### Computed effective electron mass, bulk modulus and longitudinal speed of sound of selected crystals that contain potassium

For 16 crystals that contain potassium, the effective electron mass, bulk modulus and longitudinal speed of sound were calculated with the unnamed plane-wave code at the r2SCAN level. The results are given in the table.

```
crystal            structure  electron mass (mₑ)  bulk modulus (GPa)  longitudinal speed of sound (km/s)
Cs2Rb3KBr6              Cmmm               0.338                  17                               2.712
K4I3Cl                 Im-3m               0.334                  16                               2.845
K2AlInTe4              I-42m               0.364                  20                               2.863
KAg2Cl3                 Immm               0.353                  34                               3.301
K4CdAsP                  R3m               0.272                  17                               3.418
KGeSb                 P6_3mc               0.085                  29                               3.657
K4CdP2                  R-3m               0.289                  18                               3.672
KClO3                    R3m               1.101                  19                               3.728
KCdF3       cubic perovskite               0.469                  66                               4.882
Rb2KTa3O9               P3m1               0.531                 144                               5.158
Rb2KNb3O9               P3m1               1.094                 105                               5.320
KNbO3                    R3m               0.788                 125                               6.351
K2TaBiO6               Fm-3m               0.272                 161                               6.633
KLaSn2O6                Pmm2               0.238                 168                               6.814
KLaSn2O6              P4/mmm               0.237                 168                               6.818
K2TaSbO6               Fm-3m               0.361                 192                               7.639
```

The extremes of the effective electron mass are given by KClO3 with 1.101 mₑ at the upper end and by KGeSb with 0.085 mₑ at the lower end. No systematic dependence of the effective electron mass on the bulk modulus can be discerned from these data. Averaged over the 8 crystals that contain oxygen, the effective electron mass is 0.578 mₑ. For the remaining crystals, the average is 0.313 mₑ.